## Crystals that contain indium: computed volume per atom and c-axis product of resistivity and mean free path

The table below gives the volume per atom and c-axis product of resistivity and mean free path of 9 crystals that contain indium, all calculated with PBEsol in VASP.

```
crystal           volume per atom (Å³)  c-axis product of resistivity and mean free path (×10⁻¹⁶ Ω m²)
InCu5 (R32)                      12.89                                                             7.5
Na2In (I4/mcm)                   31.06                                                             7.9
In5Ag (P4/mmm)                   23.64                                                             8.5
InAu5 (R32)                      17.56                                                             9.9
InAu2Pd (P4/mmm)                 17.02                                                            10.0
InAg5 (R32)                      17.31                                                            10.1
In2Tl (P6/mmm)                   27.06                                                            10.2
InNi3PdBi (P3m1)                 14.77                                                            16.5
InPd5 (R32)                      15.27                                                            18.4
```

In this table the c-axis product of resistivity and mean free path and the volume per atom show no clear relation. For InAg5 and In2Tl, the c-axis product of resistivity and mean free path hardly differs (10.1 ×10⁻¹⁶ Ω m², 10.2 ×10⁻¹⁶ Ω m²), while the volume per atom does (17.31 Å³, 27.06 Å³).